In this section we compare 14 single layers. With r2SCAN+rVV10 in VASP 6.6.1, we calculate their work function and density of states near the Fermi level, which the table lists. For the geometry, we rely on a prior relaxation with rev-vdW-DF2.

| crystal | work function (eV) | DOS within 0.2 eV of the Fermi level (states/eV per atom) |
|---|---|---|
| Ta2PdSe6 | 5.2 | 0.112 |
| MnOF | 7.1 | 0.172 |
| TaCrTe4 | 4.7 | 0.182 |
| TiSe2 | 5.4 | 0.222 |
| HfCrTe2S2 | 5.6 | 0.317 |
| CoMoSe2S2 | 5.2 | 0.366 |
| CrTe2 | 5.5 | 0.409 |
| MnFeP2S6 | 5.4 | 0.414 |
| Ni2SbTe2 | 4.9 | 0.433 |
| HfTaTe4 | 4.5 | 0.503 |
| PtTe | 4.8 | 0.559 |
| FeBr2 | 5.2 | 0.812 |
| FeI2 | 5.0 | 0.887 |
| CuBr2 | 6.2 | 0.903 |

Sorting the crystals by work function does not bring the density of states near the Fermi level into any clear order. The largest work function we find is that of MnOF, 7.1 eV, and the smallest work function is that of HfTaTe4, 4.5 eV.